### Mean nearest-neighbour distance, Debye temperature and Young's modulus of crystals that contain antimony

Below are the mean nearest-neighbour distance, Debye temperature and Young's modulus of 17 crystals that contain antimony. They were calculated with PET-OMAD-S. The program was UPET.

| crystal | structure | mean nearest-neighbour distance (Å) | elastic Debye temperature (K) | Young's modulus (GPa) |
|---|---|---|---|---|
| IrSbS | P2_13 | 2.46 | 361.45 | 218.3 |
| Ga3BiSbP | P3m1 | 2.52 | 224.81 | 62.8 |
| CoSb | NiAs type | 2.56 | 358.48 | 177.3 |
| Ga2In2Sb3As | R3m | 2.64 | 211.38 | 56.6 |
| Ga4In2SbAs3P2 | P1 | 2.43 | 282.44 | 81.1 |
| YMg2SbC | P4/mmm | 2.44 | 443.37 | 145.9 |
| In3SbAsP | Cm | 2.61 | 227.71 | 62.7 |
| Na2LiSb | P6_3mc | 2.91 | 164.18 | 16.0 |
| NaCdSb | P4/nmm | 3.02 | 169.18 | 32.2 |
| AlIn2BSb2As2 | Amm2 | 2.41 | 253.87 | 70.7 |
| Ga5InSb2As4 | Pm | 2.50 | 261.66 | 75.0 |
| In3SbAs2 | Imm2 | 2.67 | 214.12 | 58.9 |
| Cs2AgSbI6 | P4/mmm | 3.15 | 128.52 | 23.3 |
| AlInSbN | R3m | 2.15 | 252.41 | 63.7 |
| HfIrSb | half-Heusler | 2.72 | 248.17 | 147.6 |
| AlB4Sb2As3 | Imm2 | 2.16 | 471.04 | 173.0 |
| Zn2Sn2Sb3P | C2 | 2.50 | 220.42 | 59.4 |

Crystals with a higher Debye temperature mostly have a higher Young's modulus as well. Ga5InSb2As4 and HfIrSb form an exception. Ga5InSb2As4 has the higher Debye temperature of the two, with 261.66 K against 248.17 K. Its Young's modulus, however, is lower, with 75.0 GPa against 147.6 GPa. The highest Debye temperature belongs to AlB4Sb2As3. The lowest Debye temperature belongs to Cs2AgSbI6.